Mean nearest-neighbour distance and formation energy for a set of crystals that contain nickel

Calculations with PBE in VASP supply the mean nearest-neighbour distance and formation energy of 14 crystals that contain nickel, and these values make up the table below. The column of mean atomic masses is derived from the formulas and not from the calculations.

```
crystal     structure  mean nearest-neighbour distance (Å)  formation energy (eV/atom)  mean atomic mass (u)
InNiCuSb           Pm                               2.6125                     −0.0398                  89.7
CdNiSi2O6        C2/c                               1.7392                     −2.0041                  32.3
NiPtSi          I-4m2                               2.4010                     −0.6025                  94.0
Ni2W3          I4/mmm                               2.5893                      0.0054                 133.8
Mn6Ni5Pt         P2/m                               2.5303                     −0.0914                  68.2
Co2NiPtSi4         Pm                               2.3022                     −0.5808                  60.5
Ni3PtSi2        P-3m1                               2.3938                     −0.5079                  71.2
NiRh5           P-6m2                               2.6312                      0.0576                  95.5
Ni2CuIr          Pmmm                               2.5676                      0.0423                  93.3
Y2MgNiAg         Cmmm                               2.8249                     −0.3700                  73.7
MgNi2O4        I4_1/a                               1.9077                     −1.3365                  29.4
Al4CoNi          R-3m                               2.4432                     −0.3768                  37.6
NiCu3Ru          I4mm                               2.5322                      0.1599                  70.1
NiCu          WC type                               2.5086                      0.0258                  61.1
```

A higher formation energy is generally accompanied by a larger mean nearest-neighbour distance in this table. Consider, as a counterexample, NiCu3Ru and Y2MgNiAg. The formation energy is 0.1599 eV/atom for NiCu3Ru and −0.3700 eV/atom for Y2MgNiAg, whereas the mean nearest-neighbour distance is 2.5322 Å and 2.8249 Å, so the mean nearest-neighbour distance of NiCu3Ru is smaller despite its higher formation energy. Averaged over the 4 crystals that contain silicon, the formation energy is −0.9238 eV/atom. For the remaining crystals the mean is −0.1923 eV/atom.